**Density, effective electron mass and formation energy of crystals that contain boron**

The table lists density, effective electron mass and formation energy for 14 crystals that contain boron. All values were calculated with r2SCAN in the unnamed plane-wave code.

| crystal | structure | density (g/cm³) | electron mass (mₑ) | formation energy (eV/atom) |
|---|---|---|---|---|
| Ca3LiMgB3N6 | R-3m | 2.652 | 0.411 | −1.2416 |
| BaScAlB2O7 | R3 | 2.944 | 0.589 | −3.1139 |
| BN | zinc blende | 3.505 | 0.376 | −1.3204 |
| AlB5As2P4 | Cm | 3.579 | 0.306 | −0.2375 |
| GaBP2 | Cm | 3.812 | 0.313 | −0.3572 |
| Ga3B2P5 | R3m | 3.827 | 0.410 | −0.2681 |
| Al2InB2N5 | R3m | 4.526 | 0.497 | −0.6839 |
| Ga2InB3P3N3 | P31m | 4.688 | 0.234 | −0.4208 |
| YInB2N4 | Cm | 4.704 | 0.459 | −0.5667 |
| InAg2BS4 | I-4 | 4.820 | 0.199 | −0.4702 |
| LiAgB2O4 | I-4 | 4.891 | 0.554 | −1.9644 |
| GaAg2BTe2Se2 | C2 | 5.975 | 0.122 | −0.2051 |
| GaAg2BTe4 | I-4 | 6.099 | 0.104 | −0.0981 |
| InBN2 | Cm | 6.257 | 0.215 | −0.0262 |

A tendency is seen: as the formation energy rises, the effective electron mass mostly falls. Against this trend, the effective electron mass of AlB5As2P4 (0.306 mₑ) is larger than that of InAg2BS4 (0.199 mₑ), even though the formation energy of AlB5As2P4 (−0.2375 eV/atom) is higher than that of InAg2BS4 (−0.4702 eV/atom). The formation energy ranges from −3.1139 eV/atom for BaScAlB2O7 to −0.0262 eV/atom for InBN2.